## Calculation of elastic constant C13, transverse speed of sound and elastic constant C12 for crystals that contain silver

This table contains 10 crystals that contain silver. Their elastic constant C13, transverse speed of sound and elastic constant C12 were computed in the unnamed code with PBEsol. Unlike the other columns, the mean atomic mass follows directly from the formula.

```
crystal       structure  mean atomic mass (u)  C13 (GPa)  transverse speed of sound (km/s)  C12 (GPa)
Al3CoAg            P3m1                 49.55         69                               3.7      83.19
Cu3AgGe4P4S4        R3m                 52.57         53                               2.7      66.12
KAgO             I4/mmm                 54.32         15                               1.8      28.03
AlGaAg2S4          P3m1                 55.09         58                               2.5      56.17
Al3NiAg2         P4/mmm                 59.23        112                               2.4     115.92
Ca3Ag3SbP2        P-62m                 69.73         42                               2.7      45.42
ZrTiAg           P4/nmm                 82.32         92                               2.4     110.03
LaAgSb2          P4/nmm                122.58         53                               2.1      56.90
HfAgSn            P-62m                135.02        108                               1.7      91.01
TiAgPt2           P-6m2                136.47        135                               1.9     142.45
```

The elastic constant C13 ranges from 15 GPa for KAgO to 135 GPa for TiAgPt2. Crystals with a higher elastic constant C13 tend to have a higher elastic constant C12 as well. An exception is found in AlGaAg2S4 and Cu3AgGe4P4S4: the elastic constant C13 of AlGaAg2S4 is higher (58 GPa against 53 GPa), yet its elastic constant C12 is lower (56.17 GPa against 66.12 GPa).